# Effective hole mass and band gap in crystals that contain barium

The table lists the effective hole mass and band gap of 7 crystals that contain barium, calculated with HSE06 in the unnamed code. The mean atomic mass given in the table derives from the formula alone.

| crystal | structure | hole mass (mₑ) | band gap (eV) | mean atomic mass (u) |
|---|---|---|---|---|
| BaTiAl2O6 | R32 | 1.01 | 3.0 | 33.5 |
| BaCaTi2O6 | Pmm2 | 1.20 | 3.8 | 36.9 |
| BaZrAl2O6 | R32 | 0.99 | 4.6 | 37.9 |
| Ba2CaTi4PbO12 | Fmm2 | 2.34 | 3.7 | 45.3 |
| BaHfAl2O6 | R32 | 1.00 | 4.8 | 46.6 |
| BaTi2PbO6 | Pmm2 | 0.61 | 3.3 | 53.6 |
| Ba3ZnP2O | P4/mmm | 0.38 | 1.2 | 79.3 |

The effective hole mass ranges from 0.38 mₑ for Ba3ZnP2O to 2.34 mₑ for Ba2CaTi4PbO12. Where the effective hole mass is larger, the mean atomic mass is mostly lower. Contrary to this tendency, the mean atomic mass of Ba2CaTi4PbO12 (45.3 u) is higher than that of BaTiAl2O6 (33.5 u), even though the effective hole mass of Ba2CaTi4PbO12 (2.34 mₑ) is larger than that of BaTiAl2O6 (1.01 mₑ). In the series BaTiAl2O6 1.01 mₑ, BaZrAl2O6 0.99 mₑ, BaHfAl2O6 1.00 mₑ, in which one element is replaced by the next member of its group, the effective hole mass does not change monotonically.